## The product of resistivity and mean free path, longitudinal speed of sound and heat capacity at 300 K of crystals of space group P4/mmm

Here we summarize PBEsol calculations in VASP 6.6.1 of the product of resistivity and mean free path, longitudinal speed of sound and heat capacity at 300 K for 7 crystals of space group P4/mmm.

| crystal | resistivity × mean free path (×10⁻¹⁶ Ω m²) | longitudinal speed of sound (km/s) | isobaric heat capacity at 300 K (J/(K·mol of atoms)) |
|---|---|---|---|
| Ta3Nb | 4.22 | 4.40 | 25.31 |
| PdIr | 4.80 | 5.20 | 25.13 |
| ZrHfB2 | 7.12 | 5.83 | 20.55 |
| NbRh | 5.63 | 5.87 | 24.70 |
| HfTaC2 | 9.69 | 6.53 | 18.80 |
| Co2RuSi3 | 10.70 | 6.91 | 23.23 |
| VWSi4 | 18.79 | 7.73 | 21.57 |

As a rule, the product of resistivity and mean free path is larger where the longitudinal speed of sound is higher, with some exceptions. The trend does not hold for NbRh and ZrHfB2. With 5.87 km/s against 5.83 km/s, NbRh has the higher longitudinal speed of sound, and still its product of resistivity and mean free path, at 5.63 ×10⁻¹⁶ Ω m², is smaller than that of ZrHfB2, at 7.12 ×10⁻¹⁶ Ω m². The product of resistivity and mean free path is largest for VWSi4, with 18.79 ×10⁻¹⁶ Ω m², and smallest for Ta3Nb, with 4.22 ×10⁻¹⁶ Ω m².